**Calculated lattice parameter a, formation energy and maximum zone-centre phonon frequency without LO shift of crystals with the half-Heusler structure**

Listed here are 11 crystals with the half-Heusler structure together with their lattice parameter a, formation energy and maximum zone-centre phonon frequency without LO shift, each calculated with LDA in CP2K 2026.2.

| crystal | a (Å) | formation energy (eV/atom) | max. phonon at Γ, no LO shift (cm⁻¹) |
|---|---|---|---|
| CsKTe | 8.3983 | −1.03 | 90.5 |
| NiSnSb | 6.2192 | −0.01 | 141.7 |
| CsKS | 7.6126 | −1.12 | 162.7 |
| InNiSb | 6.1402 | −0.13 | 163.3 |
| TiCoBi | 5.9046 | −0.33 | 242.9 |
| FeNiSb | 5.7233 | 0.12 | 245.3 |
| MnNiSb | 5.7722 | −0.12 | 247.5 |
| TiNiGe | 5.5278 | −0.74 | 293.7 |
| MnCoS | 5.2939 | −0.20 | 298.0 |
| TiCoAs | 5.4915 | −0.94 | 300.1 |
| ZrCoP | 5.5977 | −1.09 | 310.6 |

The table does not suggest any clear connection between the formation energy and the maximum zone-centre phonon frequency without LO shift.